Table of elastic constant C44, bulk modulus and elastic constant C11 for crystals that contain hydrogen

This table covers 10 crystals that contain hydrogen. Its columns hold the elastic constant C44, bulk modulus and elastic constant C11, which we obtain from SevenNet-l3i5+D3(BJ) calculations in SevenNet.

```
crystal,structure,C44 (GPa),bulk modulus (GPa),C11 (GPa)
Na2InH4IO4,P4/nmm,21.0,33,41
KCdHCO3,P-6m2,13.3,55,81
CeCuGeH,P-3m1,47.0,108,192
RbGaH8N4,P4/n,8.8,14,27
HS,P4_12_12,8.2,14,26
RbInH8N4,P4/n,8.4,16,26
HO,P4_12_12,9.9,17,77
CeCuSiH,P-3m1,51.1,110,196
BaGaBH2O3,P6_3/m,30.2,73,105
CeCuSnH,P-3m1,45.0,85,148
```

On the whole, the crystals with the higher elastic constant C44 also have the higher bulk modulus. The tendency fails for Na2InH4IO4 against KCdHCO3: the elastic constant C44 of Na2InH4IO4 is higher (21.0 GPa versus 13.3 GPa), and still its bulk modulus is lower (33 GPa versus 55 GPa). We find the highest elastic constant C44 for CeCuSiH, at 51.1 GPa, and the lowest elastic constant C44 for HS, at 8.2 GPa. On average, the elastic constant C44 is 47.7 GPa for the 3 crystals that contain copper and 14.3 GPa for the others. Whether all of these crystals can be made remains open, since calculations of this kind do not settle it. Some exist only on paper.